The table below lists the effective hole mass, effective electron mass, minimum direct gap and mean nearest-neighbour distance of 12 crystals of four elements, all calculated with MS2 in GPAW.

```
crystal    structure  hole mass (mₑ)  electron mass (mₑ)  minimum direct gap (eV)  mean nearest-neighbour distance (Å)
NaCNO            R3m            2.41               0.636                    4.993                                1.505
Cs2AlGaS4         C2            2.20               0.433                    3.776                                2.622
Y2ScAlO6       P-6m2            1.43               0.898                    3.547                                2.014
AlB2AsP2        P3m1            0.37               0.383                    2.144                                2.034
Li2ScBiS4       C2/m            0.68               0.977                    2.095                                2.632
Al4SeC2S         I-4            0.47               0.316                    1.771                                2.080
ZnCdSeS          R3m            0.30               0.129                    1.483                                2.413
TiMnIrGe       F-43m            0.38               0.547                    1.120                                2.582
ZrMnIrGe       F-43m            0.35               2.384                    1.006                                2.674
In4SeC2S         I-4            0.15               0.064                    0.628                                2.298
Na2InCuP2      P-4m2            0.23               0.102                    0.434                                2.707
HfMnIrGe       F-43m            0.32               0.363                    0.377                                2.659
```

The minimum direct gap ranges from 0.377 eV for HfMnIrGe up to 4.993 eV for NaCNO. Comparing the columns, crystals with a larger minimum direct gap mostly have a larger effective hole mass as well. An exception appears with AlB2AsP2 and Al4SeC2S. Although AlB2AsP2 has the larger minimum direct gap (2.144 eV against 1.771 eV), its effective hole mass of 0.37 mₑ is smaller than the 0.47 mₑ of Al4SeC2S. The mean minimum direct gap is 0.834 eV for the 3 crystals that contain germanium and 2.319 eV for those that do not. The series TiMnIrGe 1.120 eV, ZrMnIrGe 1.006 eV, HfMnIrGe 0.377 eV changes only one element, moving down a group, and the minimum direct gap decreases every time.